**Computed minimum direct gap, electron affinity and ionisation energy for films that contain arsenic**

Table 1 lists the minimum direct gap, electron affinity and ionisation energy of 15 films that contain arsenic. I calculated all values with r2SCAN in VASP 6.6.1.

| crystal | crystal structure | film | minimum direct gap (eV) | electron affinity (eV) | ionisation energy (eV) |
|---|---|---|---|---|---|
| BaHfAs2(11-20) | R-3m | 4.0 Å | 1.30 | 2.68 | 4.0 |
| GaAs(110) | zinc blende | 8.0 Å | 1.65 | 3.92 | 5.2 |
| AlInBiAs(11-20) | R3m | 15.6 Å | 0.55 | 4.18 | 4.7 |
| AlGa2SbAs2(11-20) | P3m1 | 6.2 Å | 0.59 | 4.78 | 5.2 |
| GaAlAs2(010) | Cm | 8.0 Å | 2.06 | 3.71 | 5.6 |
| In3SbAsP(010) | Cm | 8.7 Å | 1.28 | 3.83 | 5.1 |
| Al7Sb2As5(110) | – | 14 Å, Sb at the surface | 1.28 | 4.35 | 5.0 |
| Ga5As2P3(100) | C2 | 17.5 Å | 1.39 | 3.64 | 5.0 |
| Ga2In3As3P2(11-20) | R3m | 4.1 Å | 2.15 | 3.55 | 5.5 |
| Al2GaInSbAs3(010) | Cm | 10.4 Å | 1.35 | 4.16 | 5.2 |
| Al4AsP3(010) | Cm | 5.9 Å | 0.66 | 5.04 | 5.7 |
| Ga3In3Sb2As4(010) | Cm | 6.4 Å | 0.67 | 4.48 | 4.8 |
| KAg2AsO4(100) | I-42m | 8.8 Å | 1.08 | 4.43 | 5.5 |
| In2SbAs(110) | I-42d | 13.4 Å | 0.82 | 4.09 | 4.9 |
| Al2GaSb2As(100) | Imm2 | 8.6 Å | 1.36 | 4.02 | 5.2 |

At 2.15 eV, the minimum direct gap of Ga2In3As3P2(11-20) is the largest in the table. The smallest minimum direct gap, 0.55 eV, belongs to AlInBiAs(11-20). On the whole, the electron affinity falls as the minimum direct gap rises: where the minimum direct gap is larger, the electron affinity is mostly smaller. I find a departure from this tendency in GaAs(110) and BaHfAs2(11-20). The minimum direct gap is 1.65 eV for GaAs(110) and 1.30 eV for BaHfAs2(11-20), so it is larger for GaAs(110), yet the electron affinity of GaAs(110), 3.92 eV, is larger than the 2.68 eV of BaHfAs2(11-20). A similar minimum direct gap does not imply a similar electron affinity here. The minimum direct gap of BaHfAs2(11-20) is 1.30 eV and that of In3SbAsP(010) is 1.28 eV, but their electron affinities are 2.68 eV and 3.83 eV.